Computed values of change in volume per atom, distance to the site's neighbours and maximum gap near the Fermi level for hafnium-doped crystals

For 10 hafnium-doped crystals, the change in volume per atom, distance to the site's neighbours and maximum gap near the Fermi level were calculated with r2SCAN+D3(BJ), using the unnamed plane-wave code, and the results are collected in the following table.

```
crystal     crystal structure                      defect  change in volume (%)  mean distance to neighbours (Å)  max. gap near the Fermi level (eV)
Sr2LaRuO6                 R-3  Hf-doped, cell of 40 atoms                  −3.9                             2.09                                0.59
YCuO2                    R-3m  Hf-doped, cell of 28 atoms                  −1.9                             2.11                                2.74
InSe                 P6_3/mmc  Hf-doped, cell of 32 atoms                  −1.2                             2.65                                0.69
Cu2ZnSnSe4              I-42m  Hf-doped, cell of 40 atoms                  −0.3                             2.53                                0.28
Zr3TiO8                 I-42m  Hf-doped, cell of 48 atoms                  −0.1                             2.04                                3.88
SrZrTeO6                 P312  Hf-doped, cell of 54 atoms                  −0.1                             2.09                                3.46
Sc7InN8                  C2/m  Hf-doped, cell of 48 atoms                   0.1                             2.21                                0.73
Sb2Te2Se                 R-3m  Hf-doped, cell of 35 atoms                   0.3                             2.80                                0.56
K3TaO8                  I-42m  Hf-doped, cell of 48 atoms                   1.0                             2.11                                3.77
TiS2                CdI2 type  Hf-doped, cell of 27 atoms                   2.0                             2.50                                0.25
```

As a rule, though not without exceptions, the maximum gap near the Fermi level is smaller for those crystals whose distance to the site's neighbours is larger. If Hf-doped YCuO2 is compared with Hf-doped Sr2LaRuO6, the tendency is seen to be reversed. The distance to the site's neighbours of Hf-doped YCuO2 (2.11 Å) is larger than that of Hf-doped Sr2LaRuO6 (2.09 Å), whereas its maximum gap near the Fermi level (2.74 eV) is larger than that of Hf-doped Sr2LaRuO6 (0.59 eV). If the crystals that contain oxygen are taken separately, 5 in number, their mean maximum gap near the Fermi level is found to be 2.89 eV, compared with 0.50 eV for the remainder.